We calculated the density of states near the Fermi level and mean nearest-neighbour distance of 12 crystals of space group C2/c with PBEsol, using VASP. The results are listed below.

| crystal | DOS within 0.2 eV of the Fermi level (states/eV per atom) | mean nearest-neighbour distance (Å) |
|---|---|---|
| Pd3Ir | 1.5 | 2.68 |
| Cs3Bi2 | 1.2 | 3.50 |
| Co2Pd | 1.0 | 2.49 |
| VNiPt | 0.8 | 2.58 |
| K3Bi2 | 0.7 | 3.35 |
| Sr2InPd2 | 0.4 | 2.91 |
| CuS | 0.4 | 2.26 |
| TiSiGe | 0.4 | 2.56 |
| Al2AuBi2 | 0.4 | 2.69 |
| ZrSiGe | 0.3 | 2.68 |
| Na3Bi2 | 0.3 | 3.18 |
| MoP4 | 0.1 | 2.24 |

The density of states near the Fermi level is highest for Pd3Ir, at 1.5 states/eV per atom, and lowest for MoP4, at 0.1 states/eV per atom. Sorting the rows by mean nearest-neighbour distance leaves the density of states near the Fermi level without any recognisable pattern. The mean density of states near the Fermi level is 1.0 states/eV per atom among the 3 crystals that contain palladium and 0.5 states/eV per atom among the rest. Pd3Ir and Al2AuBi2 have nearly the same mean nearest-neighbour distance, 2.68 Å and 2.69 Å, but clearly different densities of states near the Fermi level: 1.5 states/eV per atom and 0.4 states/eV per atom.